## Computed values: distance to the site's neighbours, maximum gap near the Fermi level and change in volume per atom of point defects in crystals that contain sulfur

Calculations with GFN1-xTB in tblite gave the distance to the site's neighbours, maximum gap near the Fermi level and change in volume per atom of 10 point defects in crystals that contain sulfur. These values are collected in the table.

| crystal | crystal structure | defect | mean distance to neighbours (Å) | max. gap near the Fermi level (eV) | change in volume (%) |
|---|---|---|---|---|---|
| WMo2SeS5 | P3m1 | V-doped, cell of 36 atoms | 2.4082 | 0.53 | -0.8 |
| WMoSeS3 | P3m1 | Nb-doped, cell of 24 atoms | 2.4313 | 1.05 | -0.7 |
| MoS2 | P6_3/mmc | Ta-doped, cell of 24 atoms | 2.4377 | 0.88 | -1.8 |
| Mo2SeS3 | Cm | 25% Ta | 2.4835 | 0.91 | -3.4 |
| W2Se3S | Cm | 8.33% Nb | 2.4987 | 1.13 | -1.3 |
| WSeS | P-6m2 | Mo-doped, cell of 36 atoms | 2.5354 | 0.80 | 0.0 |
| W4Se5S3 | P3m1 | Mo-doped, cell of 36 atoms | 2.5372 | 1.19 | 0.2 |
| WMoSe2S2 | P3m1 | Te-doped, cell of 48 atoms | 2.7263 | 0.96 | 0.0 |
| WMo3S8 | Cm | 12.5% Cl | 2.8036 | 0.33 | 4.9 |
| ZrSeS | Imma | Te-doped, cell of 24 atoms | 2.9122 | 0.25 | 0.4 |

Crystals with a larger change in volume per atom mostly have a larger distance to the site's neighbours as well. V-doped WMo2SeS5 is an exception. Its change in volume per atom is larger than that of Mo2SeS3 with 25% Ta, -0.8 % against -3.4 %. Yet its distance to the site's neighbours is smaller, 2.4082 Å against 2.4835 Å. The distance to the site's neighbours is largest for Te-doped ZrSeS and smallest for V-doped WMo2SeS5. The values are 2.9122 Å and 2.4082 Å.